Crystals of space group P-6m2: band gaps

Listed below are 10 crystals of space group P-6m2 together with their band gaps. The values come from LDA calculations performed in GPAW 26.7.0 with local orbitals. All calculations start from structures relaxed with r2SCAN+rVV10. Unlike the other columns, the mean atomic mass is obtained from the formula rather than from the calculations.

| crystal | band gap (eV) | mean atomic mass (u) |
|---|---|---|
| SiC | 1.654 | 20.05 |
| Ga2SeS | 0.959 | 62.62 |
| BePbS2 | 1.094 | 70.08 |
| MgPbS2 | 0.000 | 73.91 |
| CdPbS2 | 0.000 | 95.93 |
| ScPbPI2 | 0.779 | 107.39 |
| TaW3Se8 | 0.000 | 113.69 |
| YPbPI2 | 0.715 | 116.18 |
| HgPbS2 | 0.000 | 117.98 |
| ReWTe4 | 0.000 | 146.74 |

The band gaps and mean atomic masses broadly run against each other: where the band gap is larger, the mean atomic mass is mostly lower. A case that does not fit is the comparison of YPbPI2 (band gap 0.715 eV, mean atomic mass 116.18 u) with MgPbS2 (band gap 0.000 eV, mean atomic mass 73.91 u), where the larger band gap is accompanied by a higher mean atomic mass.